## Crystals that contain phosphorus: elastic constant C33 and shear modulus

Here are 7 crystals that contain phosphorus. The elastic constant C33 and shear modulus in each row come from PET-MAD-S 1.6 calculations run in UPET 0.3.1.

| crystal | C33 (GPa) | shear modulus (GPa) |
|---|---|---|
| Cs2Rb2PCl (R-3m) | 14.91 | 5.84 |
| Cu2AgPSe4 (I-42m) | 70.96 | 20.95 |
| AlIn2Sb2P (P3m1) | 104.46 | 23.32 |
| Zn2Pb2As3P (R3m) | 105.45 | 29.09 |
| Al7Sb2As4P (R3m) | 131.15 | 35.91 |
| Ga3SbAsP (P3m1) | 133.96 | 38.50 |
| Zr2Ge2PCl (P4mm) | 205.17 | 66.79 |

Whether we sort by shear modulus or by elastic constant C33, we get the same sequence of crystals. The shear modulus ranges from 5.84 GPa for Cs2Rb2PCl up to 66.79 GPa for Zr2Ge2PCl.